For this part of the work we calculated the density and mean nearest-neighbour distance of 10 crystals of space group R-3, using PBEsol as implemented in GPAW 26.7.0, and the results are collected in the table below. No calculation stands behind the mean atomic mass, which we obtained from the formula of each crystal.

```json
[
  {"crystal": "ScCu3Se3", "density (g/cm³)": 6.272, "mean nearest-neighbour distance (Å)": 2.437, "mean atomic mass (u)": 67.5},
  {"crystal": "BaMo6S8", "density (g/cm³)": 5.691, "mean nearest-neighbour distance (Å)": 2.431, "mean atomic mass (u)": 64.6},
  {"crystal": "Mo6SnS8", "density (g/cm³)": 5.882, "mean nearest-neighbour distance (Å)": 2.416, "mean atomic mass (u)": 63.4},
  {"crystal": "TiSnO3", "density (g/cm³)": 4.681, "mean nearest-neighbour distance (Å)": 1.964, "mean atomic mass (u)": 42.9},
  {"crystal": "Al10CoW", "density (g/cm³)": 4.775, "mean nearest-neighbour distance (Å)": 2.666, "mean atomic mass (u)": 42.7},
  {"crystal": "Al6Ag", "density (g/cm³)": 3.909, "mean nearest-neighbour distance (Å)": 2.827, "mean atomic mass (u)": 38.5},
  {"crystal": "MgSnO3", "density (g/cm³)": 5.602, "mean nearest-neighbour distance (Å)": 2.041, "mean atomic mass (u)": 38.2},
  {"crystal": "Sc2O3", "density (g/cm³)": 3.771, "mean nearest-neighbour distance (Å)": 2.053, "mean atomic mass (u)": 27.6},
  {"crystal": "LiAsF6", "density (g/cm³)": 3.339, "mean nearest-neighbour distance (Å)": 1.799, "mean atomic mass (u)": 24.5},
  {"crystal": "Al2O3", "density (g/cm³)": 3.724, "mean nearest-neighbour distance (Å)": 1.861, "mean atomic mass (u)": 20.4}
]
```

- On the whole, crystals with a higher density also tend to have a higher mean atomic mass, although the trend is not without exceptions.
- This tendency does not hold everywhere. MgSnO3 has a higher density than TiSnO3 (5.602 g/cm³ against 4.681 g/cm³), yet its mean atomic mass of 38.2 u is lower than the 42.9 u of TiSnO3.
- Density is the mean atomic mass divided by the volume per atom, so TiSnO3 can have heavier atoms than MgSnO3 and still be less dense if they occupy enough space. This is the case here, with a volume per atom of 15.2 Å³ for TiSnO3 compared with 11.3 Å³ for MgSnO3.
- The mean atomic mass of BaMo6S8 and of MgSnO3 differs clearly (64.6 u and 38.2 u) even though their density is nearly identical (5.691 g/cm³ and 5.602 g/cm³).
- The mean density of the 3 crystals that contain aluminium is 4.136 g/cm³. The crystals that remain have a mean density of 5.034 g/cm³.